### Results for crystals of space group C2/m that contain oxygen: bulk modulus, minimum optical phonon frequency and electronic permittivity

The bulk modulus, minimum optical phonon frequency and electronic permittivity of 7 crystals of space group C2/m that contain oxygen were computed with VASP, using PBEsol, and are shown in the following table.

\begin{tabular}{lrrr}
\hline
crystal & bulk modulus (GPa) & min. optical phonon at Γ (cm⁻¹) & electronic relative permittivity \\
\hline
LiNbO3 & 81.8 & 64.0 & 4.38 \\
TiMoN2O2 & 184.9 & 77.2 & 10.02 \\
HfTiSn2O8 & 206.8 & 95.0 & 5.13 \\
ScAlO3 & 163.4 & 109.3 & 3.81 \\
Li2CdSiO4 & 106.1 & 121.7 & 3.75 \\
Si2GeSnO8 & 251.2 & 149.9 & 3.98 \\
Si3GeO8 & 277.5 & 200.9 & 3.67 \\
\hline
\end{tabular}

The minimum optical phonon frequency ranges from 64.0 cm⁻¹ for LiNbO3 to 200.9 cm⁻¹ for Si3GeO8. As a rule, the minimum optical phonon frequency is lower where the electronic permittivity is higher, though the rule is not strict. Compare TiMoN2O2 with LiNbO3. The electronic permittivity of TiMoN2O2 is higher (10.02 against 4.38), while its minimum optical phonon frequency is higher (77.2 cm⁻¹ against 64.0 cm⁻¹), contrary to the tendency. If we separate the 3 crystals that contain silicon from the rest, their mean minimum optical phonon frequency is 157.5 cm⁻¹, against 86.4 cm⁻¹ for the rest. Keep in mind that such calculations cannot tell us whether every one of these crystals can actually be made. Some are known only on paper.